This table contains 10 films that contain chlorine. Their ionisation energy and minimum direct gap were computed with PBE0@PBE in GPAW. The crystal structures had previously been relaxed with PBE.

| crystal | crystal structure | film | ionisation energy (eV) | minimum direct gap (eV) |
|---|---|---|---|---|
| Rb2K3Cl5(110) | – | 11 Å, Rb at the surface | 7.0 | 6.23 |
| CsKSnCl6(110) | F-43m | 14.9 Å | 8.7 | 4.76 |
| SrPbCl4(11-20) | R-3m | 5.0 Å | 8.3 | 6.07 |
| SrCa2Cl2F4(110) | – | 10 Å, Cl at the surface | 10.0 | 7.58 |
| K3Na2Cl5(110) | – | 11 Å, Na at the surface | 7.8 | 5.98 |
| AgCl(001) | rock salt | 11.2 Å | 7.2 | 4.57 |
| Ca2ClF3(010) | – | 8 Å, Cl at the surface | 8.2 | 5.87 |
| BaCl2(111) | fluorite | 17.1 Å | 8.5 | 7.49 |
| KClO4(001) | Pnma | 11.2 Å | 9.1 | 8.20 |
| Tl3ICl2(11-20) | P-6m2 | 9.2 Å | 6.2 | 4.05 |

A general tendency is observed for the ionisation energy and the minimum direct gap to rise together. An exception is formed by CsKSnCl6(110) and Rb2K3Cl5(110): CsKSnCl6(110) has the higher ionisation energy (8.7 eV against 7.0 eV), yet its minimum direct gap is smaller (4.76 eV against 6.23 eV). The largest minimum direct gap in the table is found for KClO4(001) (8.20 eV), the smallest for Tl3ICl2(11-20) (4.05 eV).